Table of densities: crystals that contain aluminium

This table holds calculated densities for 10 crystals that contain aluminium. The calculations were done in VASP 6.6.1 at the PBE level. Mind that the mean atomic mass is not calculated here. It is fixed by the chemical formula.

| crystal | structure | density (g/cm³) | mean atomic mass (u) |
|---|---|---|---|
| AlIr3Ge | Pm-3m | 12.3 | 135 |
| AlIn3As4 | P-43m | 5.0 | 84 |
| Ba2Al | cubic Laves | 3.8 | 101 |
| RbSr3AlSi3 | Pm-3m | 3.1 | 57 |
| AlCdCl2 | I-4m2 | 2.9 | 53 |
| Al3BN2 | P3m1 | 2.8 | 20 |
| Al2O | P1 | 2.6 | 23 |
| YAl3F7 | P-6m2 | 2.4 | 28 |
| Mg2Al3 | P-3m1 | 2.0 | 26 |
| ScAl3 | Immm | 2.0 | 31 |

Crystals with a higher density mostly have a higher mean atomic mass as well. The tendency does not hold for Al3BN2 and ScAl3. With 2.8 g/cm³ against 2.0 g/cm³, Al3BN2 has the higher density, but with 20 u against 31 u, its mean atomic mass is lower. ScAl3 has the heavier atoms and still the lower density. The volume per atom explains this fully: 26.71 Å³ for ScAl3, against 11.79 Å³ for Al3BN2. With density given by mean atomic mass over volume per atom, the volume difference wins.